For this exercise we calculated the mean nearest-neighbour distance and band gap of 13 crystals of space group P1 with PBEsol, using VASP, and collected the results in the table.

| crystal | mean nearest-neighbour distance (Å) | band gap (eV) |
|---|---|---|
| In4Te3S3 | 2.5431 | 0.877 |
| Si4GeSnN8 | 1.7622 | 2.743 |
| Zr7HfO16 | 2.0988 | 3.566 |
| GeO2 | 1.7481 | 3.619 |
| Ba2SeS3 | 2.5049 | 1.039 |
| MgAg2SiS4 | 2.2604 | 1.262 |
| SiSn3Se4S4 | 2.3434 | 1.553 |
| Al3Ga2InN6 | 1.9189 | 2.314 |
| NaLiLa2Ti4O12 | 1.9790 | 2.273 |
| AlIn3Bi2P2 | 2.5804 | 0.000 |
| Rb2Au2ICl5 | 2.5608 | 0.394 |
| Al4B4Sb2AsP5 | 2.1215 | 0.000 |
| Al6GaBP8 | 2.2405 | 1.215 |

No crystal in the table exceeds AlIn3Bi2P2 in mean nearest-neighbour distance (2.5804 Å), and none falls below GeO2 (1.7481 Å). Crystals with a larger band gap mostly have a smaller mean nearest-neighbour distance, although this is a tendency rather than a strict rule. A counterexample is found in Ba2SeS3 and Al4B4Sb2AsP5: 1.039 eV against 0.000 eV in band gap, so Ba2SeS3 has the larger band gap, but 2.5049 Å against 2.1215 Å in mean nearest-neighbour distance, so its mean nearest-neighbour distance is larger.